The table collects calculated longitudinal speed of sound and estimated Vickers hardness for 9 crystals of four elements. The method was PBEsol, and the program VASP.

```json
[
  {"crystal": "Al2InAsN2", "structure": "I-4m2", "longitudinal speed of sound (km/s)": 6.2, "estimated Vickers hardness (GPa)": 7.30},
  {"crystal": "AlIn2SbAs2", "structure": "Cm", "longitudinal speed of sound (km/s)": 4.2, "estimated Vickers hardness (GPa)": 4.10},
  {"crystal": "Al2In2As3P", "structure": "Amm2", "longitudinal speed of sound (km/s)": 5.0, "estimated Vickers hardness (GPa)": 5.08},
  {"crystal": "Ga2In2Sb3As", "structure": "Pmm2", "longitudinal speed of sound (km/s)": 3.9, "estimated Vickers hardness (GPa)": 3.85},
  {"crystal": "AlIn2Sb2P", "structure": "P3m1", "longitudinal speed of sound (km/s)": 4.0, "estimated Vickers hardness (GPa)": 3.48},
  {"crystal": "Al2BAsP2", "structure": "Imm2", "longitudinal speed of sound (km/s)": 7.5, "estimated Vickers hardness (GPa)": 8.88},
  {"crystal": "GaInBAs3", "structure": "Imm2", "longitudinal speed of sound (km/s)": 4.9, "estimated Vickers hardness (GPa)": 6.05},
  {"crystal": "Ga4InSb4P", "structure": "I-4", "longitudinal speed of sound (km/s)": 4.2, "estimated Vickers hardness (GPa)": 4.75},
  {"crystal": "GaIn2Sb2P", "structure": "I-4m2", "longitudinal speed of sound (km/s)": 4.0, "estimated Vickers hardness (GPa)": 4.04}
]
```

Of all the crystals listed, Al2BAsP2 has the highest estimated Vickers hardness (8.88 GPa) and AlIn2Sb2P the lowest (3.48 GPa). There is a tendency for longitudinal speed of sound and estimated Vickers hardness to go together: a higher longitudinal speed of sound generally comes with a higher estimated Vickers hardness.

An exception is Al2In2As3P: its longitudinal speed of sound is higher than that of GaInBAs3 (5.0 km/s against 4.9 km/s), yet its estimated Vickers hardness is lower (5.08 GPa against 6.05 GPa). Averaged over the 5 crystals that contain antimony, the estimated Vickers hardness is 4.04 GPa. Over the remaining crystals it is 6.83 GPa.